**Calculated effective electron mass, minimum direct gap and mean nearest-neighbour distance for crystals that contain zirconium**

Calculated values only: effective electron mass, minimum direct gap and mean nearest-neighbour distance of 20 crystals that contain zirconium, obtained with GPAW at the PBE level. No calculation lies behind the mean atomic mass. It is fixed by the composition in the formula.

```
crystal        structure  mean atomic mass (u)  electron mass (mₑ)  minimum direct gap (eV)  mean nearest-neighbour distance (Å)
Ba3Zr2TiO9         P-3m1                  52.4               0.645                    2.695                                2.224
ZrHfGe2O8             P2                  45.2               0.644                    3.386                                1.939
PbZrO3              Amm2                  69.3               0.358                    2.903                                2.104
ZrCoSb      half-Heusler                  90.6               1.745                    1.756                                2.637
SrZrSnPbO6           I-4                  60.1               0.423                    3.313                                2.195
ZrHfTiSiO8         I-4m2                  39.5               1.781                    3.683                                1.799
ZrHfSi2O8             P2                  37.8               1.630                    4.019                                1.834
BaNaZrBiO6         F-43m                  55.7               0.343                    1.252                                2.263
Zr2HfGeS8           C222                  57.5               0.496                    0.583                                2.469
BaCaZr2O6          Fm-3m                  45.6               0.515                    3.230                                2.262
ZrSiN2O               Cc                  32.7               2.253                    3.331                                1.744
ZrGeO4            I4_1/a                  38.0               0.793                    3.850                                1.862
ZrZnO3               R3c                  40.9               0.483                    3.616                                2.027
Sr2ZrGeO6           C2/m                  43.5               0.463                    3.888                                2.082
ZrWO5               I4mm                  50.7               0.447                    1.408                                1.878
Zr3GeO8            I-42m                  39.5               1.154                    4.164                                1.962
ZrHfPb2O6            R3m                  78.0               0.361                    3.075                                2.124
BaZrO3            I4/mcm                  55.3               0.505                    3.135                                2.284
Zr2SiPbO8            I-4                  45.5               0.842                    2.141                                1.911
Zr2HfO6               C2                  50.8               0.636                    4.659                                1.960
```

- The minimum direct gap ranges from 0.583 eV for Zr2HfGeS8 to 4.659 eV for Zr2HfO6.
- The minimum direct gap mostly runs against the mean atomic mass here, with some exceptions.
- Not every pair fits. Zr2HfO6 has 50.8 u for the mean atomic mass and ZrSiN2O has 32.7 u, but the minimum direct gap of Zr2HfO6 (4.659 eV) is larger than that of ZrSiN2O (3.331 eV).